Fluorine vacancies in crystals that contain fluorine: outward shift of the neighbours and maximum shift of a host atom

For 7 fluorine vacancies in crystals that contain fluorine, outward shift of the neighbours and maximum shift of a host atom were calculated with PET-MAD-S 1.6 using UPET. The results are tabulated below.

```
crystal,crystal structure,defect,mean outward shift of neighbours (Å),max. shift of a host atom (Å)
TaTeF2,P4/mmm,"F vacancy, cell of 31 atoms",-0.799,0.80
LuYSe2F2,R-3m,"F vacancy, cell of 23 atoms",-0.237,0.60
RbAgF3,cubic perovskite,"F vacancy, cell of 34 atoms",-0.183,0.28
Rb2AgPdF6,I4/mmm,"F vacancy, cell of 29 atoms",-0.203,0.28
Cu2NF,P-4m2,"F vacancy, cell of 31 atoms",-0.201,0.22
Cd2NF,R-3m,"F vacancy, cell of 27 atoms",-0.004,0.19
Ag2F,CdI2 type,"F vacancy, cell of 26 atoms",-0.042,0.05
```

The largest outward shift of the neighbours is found for the F vacancy in Cd2NF and the smallest outward shift of the neighbours for the F vacancy in TaTeF2, at -0.004 Å and -0.799 Å. The outward shift of the neighbours and the maximum shift of a host atom largely run against each other: a larger outward shift of the neighbours usually comes with a smaller maximum shift of a host atom. The trend does not hold for the F vacancy in RbAgF3 and the F vacancy in Cu2NF. With -0.183 Å against -0.201 Å, the outward shift of the neighbours of the F vacancy in RbAgF3 is larger, while its maximum shift of a host atom, 0.28 Å against 0.22 Å, is larger.